I calculated the bulk modulus and Young's modulus of 10 crystals that contain aluminium with MACE-MPA-0 in MACE. The results are in the table.

```
crystal              bulk modulus (GPa)  Young's modulus (GPa)
AlGa2InAs2N2 (Pm)                    76                  86.29
Al3GaIn3P7 (R3m)                     80                  94.05
Al2B2Sb2AsP (R3m)                    84                 100.43
Al5Ni (C2/m)                        102                  72.76
Sc2Al4GaInO12 (P-1)                 142                 166.25
SrZrAl2O6 (P-3m1)                   149                 137.02
TiAl2Co (P4/mmm)                    149                 209.90
AlNiCuRu (F-43m)                    172                 129.57
Al6Co2RhRu3 (P2/m)                  188                 295.00
TaNbAl2O8 (P2)                      193                 224.31
```

- On the whole, the bulk modulus is higher where the Young's modulus is higher.
- Al3GaIn3P7 and Al5Ni go against this. The Young's modulus of Al3GaIn3P7 is higher (94.05 GPa against 72.76 GPa), but its bulk modulus is lower (80 GPa against 102 GPa).
- Sc2Al4GaInO12 and AlNiCuRu do not fit the tendency either. With 166.25 GPa, the Young's modulus of Sc2Al4GaInO12 is higher than the 129.57 GPa of AlNiCuRu, but the bulk modulus of Sc2Al4GaInO12 is lower, at 142 GPa against 172 GPa.
- TaNbAl2O8 has the highest bulk modulus in the table (193 GPa). The lowest bulk modulus belongs to AlGa2InAs2N2 (76 GPa).